Results for crystals of space group P6_3mc: effective hole mass and band gap

The table below lists the effective hole mass and band gap of 7 crystals of space group P6_3mc, calculated with LAK in VASP 6.6.1. The geometries used here were obtained from an earlier relaxation with PBE.

| crystal | hole mass (mₑ) | band gap (eV) |
|---|---|---|
| MgO | 1.2 | 4.295 |
| MgS | 0.9 | 4.462 |
| MgSe | 0.7 | 3.635 |
| HfSiC2 | 0.6 | 1.578 |
| MgTe | 0.5 | 3.249 |
| ZrSiC2 | 0.3 | 1.153 |
| CaIn2AsP | 0.2 | 0.814 |

At 4.462 eV, the band gap of MgS is the largest in the set. At the other end, CaIn2AsP has a band gap of 0.814 eV. Crystals with a larger effective hole mass generally have a larger band gap as well, although the trend is not without exceptions. The tendency does not hold for MgO and MgS. The effective hole mass is 1.2 mₑ for MgO and 0.9 mₑ for MgS, while the band gap is 4.295 eV and 4.462 eV respectively, so the band gap of MgO is smaller.